Formation energy, volume per atom and effective electron mass of crystals that contain aluminium

Here are 19 crystals that contain aluminium with their formation energy, volume per atom and effective electron mass. The values come from rev-vdW-DF2 calculations run in CP2K.

| crystal | structure | formation energy (eV/atom) | volume per atom (Å³) | electron mass (mₑ) |
|---|---|---|---|---|
| Al3GaInSb5 | Cm | −0.16 | 31.3 | 0.035 |
| Al4GaInAs6 | C222 | −0.43 | 24.5 | 0.066 |
| Al7Sb3As4 | R3m | −0.35 | 26.3 | 0.093 |
| InAlN2 | R3m | −0.68 | 13.2 | 0.106 |
| ZnAlInSe4 | I-4 | −0.70 | 25.8 | 0.138 |
| AlGaInN3 | P2_1 | −0.74 | 12.6 | 0.176 |
| ZnAl2Se4 | I-4 | −0.85 | 24.3 | 0.177 |
| YAl2InN4 | P-42m | −1.05 | 13.6 | 0.215 |
| AlGaIn2Te4 | P3m1 | −0.34 | 34.3 | 0.268 |
| AlInTe2 | P-6m2 | −0.36 | 34.5 | 0.308 |
| Sc3Al2InN6 | P31m | −1.46 | 13.2 | 0.311 |
| Al3SbAs2 | Imm2 | −0.40 | 25.6 | 0.343 |
| Sc2Al2GaN5 | C2/m | −1.42 | 9.9 | 0.467 |
| Sc6Al3GaIn2N12 | P-1 | −1.35 | 10.8 | 0.484 |
| Sc2Al2InN5 | C2/m | −1.31 | 10.6 | 0.539 |
| Al2SeS | P-6m2 | −0.91 | 23.5 | 0.736 |
| YScAl4N6 | Cm | −1.67 | 12.1 | 0.802 |
| Nb3AlGa2N8 | Pm | −0.78 | 13.9 | 1.015 |
| Nb3Al2GaN8 | Pm | −0.93 | 13.8 | 1.025 |

There is a rough trend. A larger volume per atom usually comes with a higher formation energy. This does not hold for Al2SeS and InAlN2, though: the volume per atom of Al2SeS is larger (23.5 Å³ compared with 13.2 Å³), yet its formation energy is lower than that of InAlN2 (−0.91 eV/atom compared with −0.68 eV/atom). Splitting the table: 5 crystals contain scandium, and their mean formation energy is −1.44 eV/atom, against −0.62 eV/atom for the remaining ones.